The values in the following table are Poisson's ratio and volume per atom for 9 crystals of space group P2/m, all computed with MACE-MPA-0+D3(BJ) in MACE.

```
crystal    Poisson's ratio  volume per atom (Å³)
ZrPtS4              0.3144                 20.29
MgZnH4O4            0.3261                  8.10
HfPtS4              0.2989                 19.93
HfPtSe4             0.3172                 22.72
LiInI2Br2           0.3069                 30.32
TiPtS4              0.2755                 18.82
HfGeSn2O8           0.2874                 11.71
GeSn3Se8            0.2607                 24.70
InCuI2Br2           0.2920                 29.55
```

Knowing the Poisson's ratio of a crystal here says little about its volume per atom. Of all entries, MgZnH4O4 shows the highest Poisson's ratio (0.3261) and GeSn3Se8 the lowest (0.2607).